Volume per atom and density for crystals of space group Cmmm

Calculated values (TPSS, VASP 6.6.1) of the volume per atom and density are listed for 7 crystals of space group Cmmm.

```
crystal  volume per atom (Å³)  density (g/cm³)
AgAu2                  17.763             15.6
TaAg                   17.400             13.8
LiAu2                  17.378             12.8
Sb                     29.627              6.8
GeSnO4                 11.040              6.4
Si3GeO8                 8.350              4.7
W2MoS9                 28.006              3.7
```

Range of the density: from 3.7 g/cm³ for W2MoS9 to 15.6 g/cm³ for AgAu2. The density does not follow the volume per atom in any clear way. ρ = (mean atomic mass / volume per atom) × 1.6605, with mass in u, volume in Å³, and ρ in g/cm³.